For 8 crystals of space group P2/c, formation energy and band gap were calculated with LDA using GPAW 26.7.0. The results are given below. Mean atomic mass is listed for reference. It is determined by the formula and not by the calculations.

| crystal | mean atomic mass (u) | formation energy (eV/atom) | band gap (eV) |
|---|---|---|---|
| ScNbO4 | 33.64 | −3.499 | 3.654 |
| NbAlO4 | 30.65 | −3.227 | 3.393 |
| NbGaO4 | 37.77 | −2.718 | 3.196 |
| NbInO4 | 45.29 | −2.630 | 3.384 |
| K4IBrCl2 | 54.26 | −2.002 | 3.936 |
| TiVSi4 | 35.19 | −0.599 | 0.000 |
| SrLaSi4 | 56.48 | −0.581 | 0.000 |
| GeSn | 95.67 | 0.107 | 0.000 |

In general, where the formation energy is higher, the band gap is smaller. Compare K4IBrCl2 (formation energy −2.002 eV/atom, band gap 3.936 eV) with NbAlO4 (formation energy −3.227 eV/atom, band gap 3.393 eV). Here the crystal with the higher formation energy has the larger band gap.